A worked example: lattice parameter a and bulk modulus in crystals of space group P3m1 that contain chlorine

Here we look at 8 crystals of space group P3m1 that contain chlorine. For each one, the lattice parameter a and bulk modulus were computed with PBE+D3(BJ), using VASP 6.6.1, and the results are collected in the table.

\begin{tabular}{lrr}
\hline
crystal & a (Å) & bulk modulus (GPa) \\
\hline
ZnCdNCl & 3.741 & 46 \\
As2Te2ICl & 3.952 & 29 \\
Zn2PCl & 3.956 & 39 \\
MgZnAsCl & 4.144 & 30 \\
Sb2Te2ICl & 4.183 & 24 \\
Zn2NCl & 3.444 & 49 \\
Bi2Te2ICl & 4.294 & 22 \\
Cd2AsCl & 4.466 & 31 \\
\hline
\end{tabular}

Sort the rows by bulk modulus and the lattice parameter a mostly drops as you go, so a higher bulk modulus usually means a smaller lattice parameter a. Not every pair follows this rule. Cd2AsCl has a higher bulk modulus than As2Te2ICl (31 GPa against 29 GPa), yet its lattice parameter a is larger: 4.466 Å against 3.952 Å. If we take only the crystals that contain zinc, there are 4 of them, and their mean lattice parameter a is 3.821 Å. The remaining ones come to 4.224 Å.